This table gives the density and minimum direct gap of 11 crystals that contain barium. The figures were calculated, using PBEsol within the unnamed code. Calculations of this kind do not show whether all of these crystals can actually be made, and some of them exist only on paper.

```
crystal        structure  density (g/cm³)  minimum direct gap (eV)
BaInBO3F2          P-62c             5.52                    4.156
BaSrHfSnO6      P4_2/mmc             7.39                    3.503
Ba4AlGa3Si4H4       P3m1             4.68                    0.964
BaNa2SiTe4         I-42m             4.43                    0.963
BaZr2PbO6         P4/mmm             7.18                    3.413
Ba3MoO6             C2/m             6.09                    2.444
Ba2ZrTiO6          Fm-3m             6.27                    2.387
Ba2PbAs2          Cmc2_1             6.40                    0.590
Ba3ZrTi2O9         P-3m1             6.25                    2.294
BaAlSiH             P3m1             3.96                    1.187
BaSnP2O8            C2/m             4.37                    4.037
```

Of the crystals listed, BaSrHfSnO6 has the highest density (7.39 g/cm³) and BaAlSiH the lowest (3.96 g/cm³). Knowing the minimum direct gap of a crystal here tells us little about its density. Averaged over the 3 crystals that contain silicon, the density is 4.36 g/cm³. For the remaining crystals it is 6.18 g/cm³.